These are calculated values, not measured ones: transverse speed of sound and degree of spin polarisation near the Fermi level for 9 crystals that contain nickel, computed with PBE using VASP.

| crystal | transverse speed of sound (km/s) | degree of spin polarisation (%) |
|---|---|---|
| AlNi3 (Cu3Au type) | 3.394 | 46 |
| Ni2Pd (CdI2 type) | 2.778 | 77 |
| NiO (rock salt) | 2.770 | 8 |
| Ni2CuIr (Pmmm) | 2.621 | 6 |
| NiPd (P4/mmm) | 2.579 | 77 |
| Ni3Au (Cu3Au type) | 2.349 | 78 |
| MnAlNiPd (P4mm) | 2.244 | 28 |
| Ni2AuIr (Pmmm) | 2.184 | 1 |
| NbNi3 (Cu3Au type) | 1.914 | 37 |

Of all entries, AlNi3 has the highest transverse speed of sound (3.394 km/s), while the transverse speed of sound of NbNi3 is lowest (1.914 km/s). I could not find a consistent link between the degree of spin polarisation near the Fermi level and the transverse speed of sound in these data.